**Calculated Poisson's ratio, formation energy and transverse speed of sound of crystals of space group Pmmm**

The table below lists the calculated Poisson's ratio, formation energy and transverse speed of sound of 10 crystals of space group Pmmm. All values were obtained with PET-MAD-S 1.6 in UPET 0.3.1.

```
crystal     Poisson's ratio  formation energy (eV/atom)  transverse speed of sound (km/s)
ZrVSi2               0.2939                       -0.31                             3.415
TiMoSi2              0.3409                       -0.31                             3.027
TiTaSi2              0.2902                       -0.37                             3.023
TiVGe2               0.3307                       -0.27                             2.695
TaNbSiGe             0.3273                       -0.19                             2.562
Y2Zn8InAg            0.2779                       -0.34                             2.401
TiTaW2               0.3613                       -0.07                             1.944
CdHg2SnSe4           0.3356                       -0.33                             1.665
ZnCu2Hg              0.3710                        0.04                             1.614
CsGeI2Br             0.2789                       -1.11                             1.454
```

When the crystals are compared pairwise, the one with the higher formation energy mostly has the higher Poisson's ratio too. Against this trend, TaNbSiGe has a higher formation energy than TiMoSi2 (-0.19 eV/atom versus -0.31 eV/atom), and still the Poisson's ratio of TaNbSiGe is lower: 0.3273 against 0.3409. Among the entries, 3 contain germanium. Their mean formation energy is -0.52 eV/atom, compared with -0.24 eV/atom for the rest.